## Overview of elastic constant C11, formation energy and maximum zone-centre phonon frequency without LO shift in crystals that contain tungsten

Each row below is one of 10 crystals that contain tungsten, with its elastic constant C11, formation energy and maximum zone-centre phonon frequency without LO shift as calculated by UPET 0.3.1 using PET-OMat-S.

```
crystal             C11 (GPa)  formation energy (eV/atom)  max. phonon at Γ, no LO shift (cm⁻¹)
ZrTa2Nb2WN6 (P-6)         465                      -1.061                                   650
V3WSi2C2 (P3m1)           330                      -0.433                                   646
TaCr2WN2 (P4mm)           509                      -0.474                                   577
HfWSi (P3m1)              211                       0.043                                   417
Co3W3SiGe2 (P-62m)        369                      -0.065                                   392
TiAl2W (P4/mmm)           278                      -0.147                                   301
Hf2VMn4W (R-3m)           287                      -0.159                                   266
Pt3Ru3W2 (P-6m2)          459                      -0.176                                   230
TaNbW (P3m1)              248                       0.306                                   186
TaRu2W (Heusler)          148                       0.073                                   121
```

Among the crystals in the table, TaCr2WN2 has the highest elastic constant C11 at 509 GPa, and TaRu2W has the lowest at 148 GPa. As a rule of thumb for this set, the higher the formation energy, the lower the elastic constant C11, with some exceptions. An example that goes the other way: the formation energy of Co3W3SiGe2 (-0.065 eV/atom) is higher than that of Hf2VMn4W (-0.159 eV/atom), and still Co3W3SiGe2 has a higher elastic constant C11, 369 GPa compared with 287 GPa.